## Table of elastic constant C13, density and elastic constant C12 for crystals of space group I4/mmm

The table lists the elastic constant C13, density and elastic constant C12 of 8 crystals of space group I4/mmm, as calculated with PET-MAD-S 1.6 in UPET. The column of mean atomic mass is taken from the formulae and does not depend on the calculations.

```
crystal,C13 (GPa),density (g/cm³),C12 (GPa),mean atomic mass (u)
TiAl3,42.1,3.418,77.74,32
Sr3Sc2S6,28.7,3.205,49.10,50
Zr2NbMo2C5,102.7,7.583,234.51,53
ZnCd2N2,64.5,7.338,77.30,64
HfTa2NbC4,79.9,12.419,85.64,85
TaAs2,58.4,10.983,99.77,110
In,35.5,7.329,35.40,115
Hf6Ta,73.0,13.652,54.19,179
```

As a rule, crystals whose density is higher also have a higher elastic constant C13. One departure is seen for Hf6Ta, whose density of 13.652 g/cm³ is higher than the 7.583 g/cm³ of Zr2NbMo2C5, while its elastic constant C13 of 73.0 GPa is lower than the 102.7 GPa of Zr2NbMo2C5. The elastic constant C13 ranges from 28.7 GPa for Sr3Sc2S6 to 102.7 GPa for Zr2NbMo2C5.